**Calculated density, formation energy and volume per atom of crystals that contain tellurium**

Calculated values of density, formation energy and volume per atom are reported here for 12 crystals that contain tellurium. They were obtained with CP2K at the rev-vdW-DF2 level. The mean atomic mass requires no calculation, being determined by the composition of each crystal.

```
crystal,mean atomic mass (u),density (g/cm³),formation energy (eV/atom),volume per atom (Å³)
Re4Te7S (Cm),139.17,9.30,0.1370,24.8
ReTeS (R3m),115.29,9.11,-0.0432,21.0
GeSnTeSe (P-6m2),99.48,4.74,-0.1657,34.9
Re4TeSe4S3 (Pm),107.04,8.66,-0.2460,20.5
PdTe (NiAs type),117.01,8.70,-0.2706,22.3
ScGe4Bi3Te10 (Pm),124.36,6.23,-0.3085,33.1
WMo3Te6S2 (P-6m2),108.45,7.38,-0.3135,24.4
HgCdTe2 (Ima2),142.05,6.46,-0.3418,36.5
Cd4Hg2Te4SeS (C2),122.69,6.09,-0.4061,33.5
HfPdTe4 (P2/m),132.55,7.53,-0.5679,29.2
KAuTe (P6_3/mmc),121.22,6.39,-0.6634,31.5
ScSbTeSe2 (R3m),90.45,5.45,-0.9446,27.6
```

There is a general tendency for the density to decrease as the volume per atom increases. HgCdTe2 and ScSbTeSe2 provide a counterexample. The volume per atom of HgCdTe2 is larger (36.5 Å³ against 27.6 Å³), but the density of HgCdTe2 is higher (6.46 g/cm³ against 5.45 g/cm³). The mean atomic mass is 142.05 u for HgCdTe2 and 90.45 u for ScSbTeSe2. This difference outweighs the larger volume per atom of HgCdTe2, which is why HgCdTe2 is the denser crystal, density being the ratio of mean atomic mass to volume per atom. Re4Te7S and Re4TeSe4S3 also run counter to the trend: although the volume per atom of Re4Te7S is larger (24.8 Å³ compared with 20.5 Å³), its density, at 9.30 g/cm³, is higher than that of Re4TeSe4S3, at 8.66 g/cm³. Re4Te7S occupies more volume per atom than Re4TeSe4S3 but is nonetheless denser. The explanation lies in the mean atomic mass, 139.17 u against 107.04 u, as density is obtained by dividing this mass by the volume per atom.